**Calculated c-axis product of resistivity and mean free path and basal-plane Drude plasma energy of crystals of three elements**

The c-axis product of resistivity and mean free path and basal-plane Drude plasma energy given here for 6 crystals of three elements are calculated values, obtained with r2SCAN+rVV10 in the unnamed plane-wave code. Before the present calculations, all structures had been relaxed using PBEsol. No calculation is involved in the mean atomic mass, which is given by the formula of each crystal.

```
crystal  structure  c-axis product of resistivity and mean free path (×10⁻¹⁶ Ω m²)  mean atomic mass (u)  basal-plane Drude plasma energy (eV)
Al3AsN2       P3m1                                                            24.6                    31                                 4.692
Ga3AsN2       P3m1                                                            91.6                    52                                 3.020
LaCo2B2     I4/mmm                                                            11.1                    56                                 3.611
LaMo2B2     I4/mmm                                                            98.1                    70                                 4.945
In3AsN2       P3m1                                                           137.1                    75                                 2.650
LaAu2B2     I4/mmm                                                            12.8                   111                                 4.645
```

With 137.1 ×10⁻¹⁶ Ω m², the c-axis product of resistivity and mean free path of In3AsN2 is the largest in the table. That of LaCo2B2, 11.1 ×10⁻¹⁶ Ω m², is the smallest. The basal-plane Drude plasma energy and the c-axis product of resistivity and mean free path vary largely independently of each other in the table. The c-axis product of resistivity and mean free path increases at every step of the series Al3AsN2 24.6 ×10⁻¹⁶ Ω m², Ga3AsN2 91.6 ×10⁻¹⁶ Ω m², In3AsN2 137.1 ×10⁻¹⁶ Ω m², in which a single element moves down its group.